**A comparison of shear modulus and lattice parameter a among crystals of space group I-42m that contain sulfur**

For each of 16 crystals of space group I-42m that contain sulfur, we calculated the shear modulus and lattice parameter a with PET-OMat-S, using UPET.

```
crystal     shear modulus (GPa)  a (Å)
MgCu2SiS4                  29.6  5.418
Zn2InCuS4                  29.9  5.510
Mg2AlCuS4                  25.8  5.515
TiCdCu2S4                  19.2  5.531
Zn2AlAgS4                  26.8  5.585
LiAg2PS4                   14.3  5.640
Li2Cu2MoS4                 23.1  5.663
Li2Cu2WS4                  23.3  5.701
InCd2CuS4                  21.3  5.739
AlCd2AgS4                  18.1  5.848
Li2Cu2SnS4                 18.6  5.871
GaAgHg2S4                  17.8  5.880
MgCd2HgS4                  17.8  5.882
NaAlHg2S4                  13.2  6.145
NaAg2PS4                   15.5  6.172
Na2FeSnS4                   8.5  7.845
```

Crystals with a higher shear modulus tend to have a smaller lattice parameter a, though not without exceptions. The trend has exceptions. Li2Cu2SnS4 has a higher shear modulus than LiAg2PS4 (18.6 GPa against 14.3 GPa), yet its lattice parameter a, 5.871 Å, is larger than that of LiAg2PS4, 5.640 Å.

The same kind of exception appears for Li2Cu2WS4 and TiCdCu2S4. With 23.3 GPa, Li2Cu2WS4 has a higher shear modulus than TiCdCu2S4, which has 19.2 GPa. Even so, the lattice parameter a of Li2Cu2WS4 (5.701 Å) is larger than that of TiCdCu2S4 (5.531 Å). If we split the table into crystals that contain sodium and those that do not, the 3 in the first group have a mean shear modulus of 12.4 GPa and the rest a mean of 22.0 GPa. The highest shear modulus in the table, 29.9 GPa, is found for Zn2InCuS4. At the other end, Na2FeSnS4 has the lowest shear modulus, 8.5 GPa.